Below you will find 12 crystals that contain phosphorus. Their minimum direct gaps were calculated with HSE06@PBE, and GPAW was the program used. For the geometry, the structures were taken as relaxed earlier with PBE. The column with the mean atomic mass is worked out from the formula and is not an output of the calculations.

| crystal | structure | mean atomic mass (u) | minimum direct gap (eV) |
|---|---|---|---|
| Al2SbAs2P | Cm | 59.42 | 1.50 |
| Ga2InP3 | Cm | 57.86 | 1.50 |
| AuSn2PO6 | Pmm2 | 56.14 | 1.32 |
| Au2AsPO8 | C2 | 52.32 | 3.53 |
| LiPSe2 | C2/m | 48.96 | 0.39 |
| Al7InAs3P5 | Cm | 42.71 | 2.34 |
| Al2AsP | R3m | 39.96 | 2.90 |
| SnPO3 | P2_1/c | 39.54 | 4.96 |
| TaSbP4O10 | Pc | 36.66 | 2.86 |
| YPO4 | I4_1/amd | 30.65 | 7.86 |
| NbPO5 | P4/nmm | 29.12 | 5.63 |
| AlPO4 | P3_121 | 20.33 | 7.53 |

The largest minimum direct gap belongs to YPO4, at 7.86 eV. At the other end sits LiPSe2, whose minimum direct gap of 0.39 eV is the smallest in the table. One trend stands out: when the minimum direct gap is larger, the mean atomic mass is in most cases lower. Exceptions do occur, such as Al2SbAs2P compared with LiPSe2. With 1.50 eV against 0.39 eV, Al2SbAs2P has the larger minimum direct gap, but its mean atomic mass (59.42 u) is higher than that of LiPSe2 (48.96 u). Likewise, comparing Au2AsPO8 and Al7InAs3P5 shows that the tendency does not always hold. The minimum direct gap is larger for Au2AsPO8 (3.53 eV) than for Al7InAs3P5 (2.34 eV), but the mean atomic mass is higher for Au2AsPO8 (52.32 u) than for Al7InAs3P5 (42.71 u). Splitting the table into two groups helps. Those that contain oxygen, 7 crystals in all, average 4.81 eV in minimum direct gap, compared with 1.73 eV for the rest.